Calculated values (PET-OMat-S, UPET 0.3.1) of the elastic constant C13, longitudinal speed of sound and mean nearest-neighbour distance are tabulated for 10 crystals of four elements.

| crystal | structure | C13 (GPa) | longitudinal speed of sound (km/s) | mean nearest-neighbour distance (Å) |
|---|---|---|---|---|
| Li2TaAsO6 | R-3 | 115.40 | 7.11 | 1.90 |
| Mg2Mn6CN | P4/mmm | 57.84 | 5.56 | 2.09 |
| Ta2W4CN5 | P3m1 | 178.89 | 6.46 | 2.20 |
| ZnCd3SeS3 | P3m1 | 36.46 | 4.09 | 2.51 |
| Ti4Co4NiRu | P4/mmm | 105.33 | 6.01 | 2.54 |
| GaAgHg2Se4 | I-42m | 38.72 | 3.16 | 2.55 |
| Hg4TeSeS2 | P3m1 | 29.23 | 2.85 | 2.65 |
| AlGa2InSb4 | P-4m2 | 31.50 | 3.83 | 2.72 |
| TiAl4Ag2Mo | P4/mmm | 97.08 | 5.10 | 2.73 |
| Pb3TeSeS | P3m1 | 33.85 | 3.03 | 3.09 |

A larger mean nearest-neighbour distance tends to go with a lower longitudinal speed of sound, though not in every case. An exception is TiAl4Ag2Mo: its mean nearest-neighbour distance is larger than that of GaAgHg2Se4 (2.73 Å against 2.55 Å), yet its longitudinal speed of sound is higher (5.10 km/s against 3.16 km/s). Mean nearest-neighbour distance: maximum for Pb3TeSeS (3.09 Å), minimum for Li2TaAsO6 (1.90 Å).